## Computed ionisation energy, minimum direct gap and electron affinity of films with (11-20) faces that contain chlorine

The table lists 12 films with (11-20) faces that contain chlorine. For each, it gives the ionisation energy, minimum direct gap and electron affinity. The values were calculated with r2SCAN in the unnamed plane-wave code.

| crystal | crystal structure | film | ionisation energy (eV) | minimum direct gap (eV) | electron affinity (eV) |
|---|---|---|---|---|---|
| LiCuBrCl(11-20) | P3m1 | 9.7 Å | 5.3 | 2.5 | 2.8 |
| Cd2PCl(11-20) | R3m | 6.5 Å | 5.5 | 1.7 | 3.8 |
| Li2HCl(11-20) | R-3m | 15.0 Å | 5.8 | 4.4 | 1.4 |
| Sr3Ca2PbCl12(11-20) | – | 8 Å, Ca at the surface | 6.4 | 4.6 | 1.9 |
| SrPbCl4(11-20) | – | 8 Å, Pb at the surface | 6.6 | 4.1 | 2.5 |
| Ca2BrCl3(11-20) | P-6m2 | 7.1 Å | 6.6 | 4.8 | 1.8 |
| Sr3Hg2PbCl12(11-20) | – | 8 Å, Hg at the surface | 6.6 | 2.7 | 3.9 |
| KClO3(11-20) | R3m | 14.3 Å | 6.6 | 5.7 | 0.9 |
| NaLiCl2(11-20) | R-3m | 7.5 Å | 6.9 | 5.6 | 1.3 |
| CdHClO(11-20) | P6_3mc | 9.1 Å | 7.3 | 3.5 | 3.8 |
| Li2ClF(11-20) | P3m1 | 7.1 Å | 7.6 | 6.4 | 1.2 |
| CaClF(11-20) | P6_3/mmc | 3.9 Å | 8.4 | 6.2 | 2.2 |

We saw a tendency in the table. Where the electron affinity was larger, the minimum direct gap was mostly smaller. Compare CaClF(11-20) with Li2HCl(11-20). The electron affinity of CaClF(11-20) was 2.2 eV, that of Li2HCl(11-20) was 1.4 eV. The minimum direct gap came to 6.2 eV and 4.4 eV. So the minimum direct gap of CaClF(11-20) was larger, against the tendency. The largest electron affinity belonged to Sr3Hg2PbCl12(11-20). It came to 3.9 eV. The smallest belonged to KClO3(11-20), at 0.9 eV.